Listed: surface energy and band gap of 14 films with (010) faces that contain arsenic, computed with PBEsol in GPAW.

| crystal | crystal structure | film | surface energy (J/m²) | band gap (eV) |
|---|---|---|---|---|
| Ta3As2P(010) | Imm2 | 15.2 Å | 2.843 | 0.000 |
| CuGe2As3(010) | Cc | 5.9 Å | 0.737 | 0.000 |
| Al3SbAs2(010) | Imm2 | 6.2 Å | 0.815 | 0.000 |
| AlGa4As5(010) | Cm | 4.0 Å | 0.585 | 1.598 |
| In4SbAsP2(010) | Cm | 10.7 Å | 0.528 | 0.766 |
| In6SbAs5(010) | Cm | 19.6 Å | 0.565 | 0.272 |
| Co2AsP(010) | Pmn2_1 | 15.6 Å | 1.892 | 0.000 |
| GaInAs2(010) | Cm | 10.4 Å | 0.593 | 0.745 |
| Al3Ga2InAs6(010) | Cm | 6.1 Å | 0.767 | 0.255 |
| RuAs2(010) | Pnnm | 15.4 Å | 1.665 | 0.149 |
| TaNbAsP(010) | Imm2 | 3.4 Å | 2.119 | 0.000 |
| Ga5SbAs4(010) | Imm2 | 10.2 Å | 0.664 | 0.301 |
| AlGa4SbAs4(010) | Cm | 8.1 Å | 0.668 | 0.876 |
| Al5As3P2(010) | Cm | 4.0 Å | 0.719 | 1.978 |

A higher surface energy mostly goes with a smaller band gap here. Compare Al5As3P2(010) (surface energy 0.719 J/m², band gap 1.978 eV) with In6SbAs5(010) (surface energy 0.565 J/m², band gap 0.272 eV). Al5As3P2(010) has the higher surface energy, yet the larger band gap.